Crystals that contain rhenium: net spin moment per atom and formation energy

In this table, 7 crystals that contain rhenium appear with their net spin moment per atom and formation energy. None of the numbers were measured. All were calculated with PBE in VASP.

```
crystal      structure  net moment per atom (μB)  formation energy (eV/atom)
Fe3Re2C       P4_12_12                     0.000                        0.21
V3Re2B          P4_132                     0.000                       -0.16
CrRe7Ge14           Cm                     0.044                        0.03
ReTe2             Pa-3                     0.246                        0.25
K2ReBr3Cl3         R3m                     0.333                       -1.18
MnIn4Ni8Re3      Pm-3m                     0.442                        0.18
Mn3In4Ni8Re      Pm-3m                     0.777                       -0.01
```

Of all entries, ReTe2 has the highest formation energy (0.25 eV/atom) and K2ReBr3Cl3 the lowest (-1.18 eV/atom). In this table, net spin moment per atom and formation energy show no clear relation.